# Computed density and density of states near the Fermi level for crystals that contain tantalum

For this numerical experiment the density and density of states near the Fermi level of 13 crystals that contain tantalum were calculated with optB88-vdW, using SIESTA, and the results are collected in the following table. The mean atomic mass is included for comparison. It follows from the formula and is not an outcome of the calculations.

```
crystal,structure,mean atomic mass (u),density (g/cm³),DOS within 0.2 eV of the Fermi level (states/eV per atom)
TiTa2W3,P2/m,160.21,15.9,1.002
Ta2Mo3,R-3m,129.95,12.9,0.511
TaBi2SbF2,P-6m2,126.44,10.1,0.408
TaNb2Al2W3,C2,121.53,12.1,1.017
TaP,WC type,105.96,10.9,0.157
TaAl,P4/mmm,103.97,10.2,0.383
TaWSi2Ge2,P4/mmm,94.37,10.2,0.269
TaNb4As5,C2/m,92.72,8.2,0.636
TaWMoP3,Amm2,92.28,10.0,0.456
TaCo3,Cu3Au type,89.44,12.4,1.021
TaCrSe2S2,P3m1,75.83,6.4,0.552
Ba2TaOsO6,P4/mmm,74.18,9.0,0.414
TaO2,P6_3/mmc,70.98,9.5,0.876
```

In the present set, the density varies without any clear dependence on the density of states near the Fermi level.